The values below were calculated, not measured. They cover defect formation energy and maximum atomic spin moment for 8 point defects in crystals that contain aluminium and were obtained with r2SCAN in VASP.

| crystal | crystal structure | defect | defect formation energy (eV) | max. spin moment of an atom (μB) |
|---|---|---|---|---|
| TaNb3Al4O16 | Immm | Al vacancy (site 2 of 2), cell of 23 atoms | 13.09 | 0.466 |
| AlGa3O6 | R3 | Ga vacancy (site 2 of 3), cell of 39 atoms | 9.59 | 0.549 |
| Al5As2P3 | I-4m2 | Al-on-P antisite (site 1 of 2), cell of 50 atoms | 4.58 | 0.177 |
| AlGaAsP | Pmm2 | As vacancy, cell of 31 atoms | 3.97 | 0.081 |
| AlAs | zinc blende | Al-on-As antisite, cell of 32 atoms | 3.08 | 0.171 |
| Al4As3P | Amm2 | P interstitial, cell of 65 atoms | 3.04 | 0.153 |
| ScAlInN3 | P3m1 | N interstitial, cell of 49 atoms | 2.72 | 0.399 |
| AlFe2Mo | I4/mmm | Al-on-Mo antisite, cell of 32 atoms | −0.26 | 2.167 |

Across these crystals, the maximum atomic spin moment showed no clear dependence on the defect formation energy. The defect formation energy ranged from −0.26 eV for the Al-on-Mo antisite in AlFe2Mo to 13.09 eV for the Al vacancy in TaNb3Al4O16.